Using the unnamed code with r2SCAN, I calculated the minimum direct gap and effective hole mass of 10 crystals of space group I-4, and these are the values.

| crystal | minimum direct gap (eV) | hole mass (mₑ) |
|---|---|---|
| Li2CuPS4 | 2.4 | 1.4 |
| NaGaSnS4 | 2.9 | 0.9 |
| LiAgB2Se4 | 2.5 | 0.9 |
| CaAlGaSe4 | 3.1 | 0.9 |
| Na2GaInS4 | 2.8 | 0.7 |
| AlGaHgSe4 | 1.8 | 0.4 |
| Zn4BeSe5 | 2.4 | 0.3 |
| LiAgB2Te4 | 1.7 | 0.3 |
| BeAu2SnS4 | 0.3 | 0.2 |
| MgBeGe2As4 | 1.1 | 0.2 |

As a tendency, I see a larger effective hole mass in the crystals whose minimum direct gap is larger. Na2GaInS4 and Li2CuPS4 go against this. Na2GaInS4 has the larger minimum direct gap of the two (2.8 eV against 2.4 eV), but its effective hole mass of 0.7 mₑ is smaller than the 1.4 mₑ of Li2CuPS4. The 3 crystals that contain beryllium have a mean effective hole mass of 0.2 mₑ, the others one of 0.8 mₑ.